The density and volume per atom shown here for 9 crystals of space group P-1 are calculated values. MACE was used, with MACE-MPA-0 as the method. The mean atomic mass is derived from the formula of each crystal rather than calculated.

```
crystal       density (g/cm³)  mean atomic mass (u)  volume per atom (Å³)
ReSb4                   8.415                134.65                  26.6
Pb2B2O5                 6.284                 57.34                  15.2
Y4Ti2MnCuO12            5.284                 38.09                  12.0
SrCdAs2O7               4.812                 41.99                  14.5
RuP4                    4.787                 44.99                  15.6
CaZrC4                  3.800                 29.89                  13.1
Li4SnO4                 3.568                 23.39                  10.9
Li4GeO4                 2.939                 18.27                  10.3
Li4SiO4                 2.301                 13.32                   9.6
```

Among the listed crystals, the volume per atom is largest for ReSb4, at 26.6 Å³, and smallest for Li4SiO4, at 9.6 Å³. In general, the volume per atom is larger where the mean atomic mass is higher. This does not hold for every pair. Pb2B2O5 has a higher mean atomic mass than RuP4 (57.34 u against 44.99 u), but a smaller volume per atom (15.2 Å³ against 15.6 Å³). A steady rise in volume per atom is seen down the group: Li4SiO4 9.6 Å³, Li4GeO4 10.3 Å³, Li4SnO4 10.9 Å³.